**Computed values for single layers that contain tellurium: density of states near the Fermi level and work function**

Listed here are 6 single layers that contain tellurium with their density of states near the Fermi level and work function, all calculated with PBE using PySCF. The structures used had previously been relaxed with PBEsol.

| crystal | DOS within 0.2 eV of the Fermi level (states/eV per atom) | work function (eV) |
|---|---|---|
| NbWTe4 | 0.64 | 4.960 |
| FeBiSbTe4 | 0.58 | 4.301 |
| VTe2 | 0.55 | 4.550 |
| CrTe2 | 0.54 | 5.195 |
| GeSnTe4 | 0.53 | 4.155 |
| SiTe2 | 0.44 | 4.784 |

At 0.64 states/eV per atom, the density of states near the Fermi level of NbWTe4 is the highest in the table. The density of states near the Fermi level of SiTe2, at 0.44 states/eV per atom, is the lowest. No clear pattern links the work function to the density of states near the Fermi level in these data.